### The density, formation energy and mean nearest-neighbour distance of crystals of two elements

For 10 crystals of two elements, the density, formation energy and mean nearest-neighbour distance come from calculations with PBEsol in SIESTA 5.4.2. The table collects them.

```
crystal,structure,density (g/cm³),formation energy (eV/atom),mean nearest-neighbour distance (Å)
CuF,I4/mmm,5.949,-0.84,2.153
InO,I4/mmm,5.882,-1.36,2.209
ZnS,P3m1,4.231,-0.91,2.315
In6O,R-3m,5.426,-0.11,2.392
In3Ni2,P-3m1,8.774,-0.13,2.622
LiAl3,Cu3Au type,2.268,-0.09,2.834
Mg2Pb,antifluorite,5.264,-0.05,2.970
La2Hg,I4/mmm,9.005,-0.40,3.270
La3Pb,Cu3Au type,8.147,-0.41,3.556
Rb3Bi,Fm-3m,4.447,-0.45,3.836
```

The data give no clear trend between the formation energy and the density.